This section reports calculated values of the effective electron mass, volume per atom and band gap for 12 crystals of four elements. All calculations were carried out in VASP 6.6.1 at the r2SCAN level.

| crystal | structure | electron mass (mₑ) | volume per atom (Å³) | band gap (eV) |
|---|---|---|---|---|
| Ba2YInSe5 | Cmc2_1 | 0.3 | 30.394 | 1.624 |
| WSiSn2O8 | R3m | 0.7 | 26.511 | 2.277 |
| In4CdP4S | R3m | 0.1 | 25.711 | 0.918 |
| Al2In3As3P2 | Cm | 0.1 | 24.974 | 1.350 |
| Li2MnSnS4 | Pc | 0.9 | 22.051 | 1.851 |
| Ba2MgGe2O7 | P-42_1m | 0.4 | 16.301 | 4.351 |
| Si2GeSn3N8 | Pm | 0.3 | 13.480 | 1.701 |
| AlCdNO | Pmc2_1 | 0.2 | 12.805 | 1.150 |
| ZrHfSn2O8 | P-1 | 0.4 | 12.421 | 3.322 |
| MgZnMo2O8 | P2 | 1.4 | 10.901 | 2.724 |
| ScTa2AlO8 | P2 | 1.8 | 10.887 | 4.046 |
| Al2InBN4 | Cm | 0.3 | 10.517 | 2.537 |

The data suggest that band gap and effective electron mass are linked, in the sense that a larger effective electron mass is mostly found together with a larger band gap. Against this tendency, Ba2MgGe2O7 has a larger band gap than MgZnMo2O8 (4.351 eV and 2.724 eV) but a smaller effective electron mass (0.4 mₑ and 1.4 mₑ). The 4 crystals that contain indium have a mean effective electron mass of 0.2 mₑ, compared with 0.8 mₑ for the remaining ones.